### Values of formation energy, volume per atom, density of states near the Fermi level and maximum atomic spin moment across crystals that contain palladium

The table below lists the formation energy, volume per atom, density of states near the Fermi level and maximum atomic spin moment of 10 crystals that contain palladium, all calculated with PBE in Quantum ESPRESSO 7.5. Keep in mind that volumes from PBE are usually slightly larger than measured ones, which makes the densities slightly too low.

<table>
<tr><th>crystal</th><th>structure</th><th>formation energy (eV/atom)</th><th>volume per atom (Å³)</th><th>DOS within 0.2 eV of the Fermi level (states/eV per atom)</th><th>max. spin moment of an atom (μB)</th></tr>
<tr><td>FeCoPd2</td><td>Cmmm</td><td>−0.01</td><td>13.64</td><td>0.94</td><td>3.1</td></tr>
<tr><td>Ni7Pd</td><td>Fm-3m</td><td>0.03</td><td>11.52</td><td>1.67</td><td>0.8</td></tr>
<tr><td>FePd3</td><td>Pmmn</td><td>−0.11</td><td>14.75</td><td>0.63</td><td>3.3</td></tr>
<tr><td>Fe3Co2Pd</td><td>Cmmm</td><td>0.02</td><td>12.41</td><td>0.96</td><td>2.9</td></tr>
<tr><td>Ni4PdPt</td><td>R-3m</td><td>0.31</td><td>13.46</td><td>1.68</td><td>0.6</td></tr>
<tr><td>CoNiPd2</td><td>Pmm2</td><td>0.04</td><td>13.34</td><td>1.13</td><td>2.0</td></tr>
<tr><td>CoNiPdRu</td><td>Pmmm</td><td>0.20</td><td>13.00</td><td>1.22</td><td>2.0</td></tr>
<tr><td>Ni3Pd</td><td>Fm-3m</td><td>0.13</td><td>12.23</td><td>1.62</td><td>0.7</td></tr>
<tr><td>Mn2Ag3Pd3</td><td>I4mm</td><td>−0.11</td><td>16.08</td><td>0.34</td><td>4.0</td></tr>
<tr><td>CoPd</td><td>P-3m1</td><td>0.04</td><td>13.34</td><td>0.85</td><td>1.9</td></tr>
</table>

No crystal in the table has a density of states near the Fermi level above that of Ni4PdPt (1.68 states/eV per atom) or below that of Mn2Ag3Pd3 (0.34 states/eV per atom). On the whole, the density of states near the Fermi level goes down as the maximum atomic spin moment goes up. Expect some exceptions. Take Fe3Co2Pd (maximum atomic spin moment 2.9 μB, density of states near the Fermi level 0.96 states/eV per atom) and CoPd (maximum atomic spin moment 1.9 μB, density of states near the Fermi level 0.85 states/eV per atom). The first has the larger maximum atomic spin moment, but its density of states near the Fermi level is higher, which goes against the trend. Split the table in two: the 5 crystals that contain nickel average 1.46 states/eV per atom in density of states near the Fermi level, and the rest average 0.74 states/eV per atom.